# Computed electron affinity and band gap of films that contain oxygen

Calculations with LDA in VASP gave the electron affinity and band gap of 12 films that contain oxygen, which are listed in the table.

| crystal | crystal structure | film | electron affinity (eV) | band gap (eV) |
|---|---|---|---|---|
| Na2SO4(010) | Fddd | 9.5 Å | 2.2 | 4.7 |
| Sr2HfSnO6(100) | I4/m | 5.6 Å | 2.7 | 3.0 |
| ZrHfO4(100) | Pmmn | 3.5 Å | 2.8 | 3.6 |
| BaCu2PbO3(100) | – | 13 Å, Pb at the surface | 3.6 | 1.0 |
| ScInO3(0001) | R-3 | 9.5 Å | 3.7 | 3.0 |
| ZrSiO4(110) | I4_1/amd | 9.3 Å | 3.8 | 4.3 |
| LiTaO3(11-20) | R3c | 10.2 Å | 3.8 | 3.4 |
| Mg2ZnCdO4(11-20) | P3m1 | 6.6 Å | 4.2 | 1.8 |
| MgZnO2(11-20) | R-3m | 4.5 Å | 4.3 | 0.3 |
| AlGaO3(001) | C2/m | 5.5 Å | 5.2 | 2.1 |
| CdO(110) | zinc blende | 14.2 Å | 5.8 | 0.3 |
| SnSiO4(010) | Cmmm | 6.4 Å | 6.1 | 1.7 |

SnSiO4(010) came out with the largest electron affinity (6.1 eV), while Na2SO4(010) had the smallest (2.2 eV). Where the band gap was larger, the electron affinity was mostly smaller. ZrSiO4(110) and Sr2HfSnO6(100) did not fit this. The band gap of ZrSiO4(110) was larger (4.3 eV against 3.0 eV), but its electron affinity, 3.8 eV, was larger than the 2.7 eV of Sr2HfSnO6(100).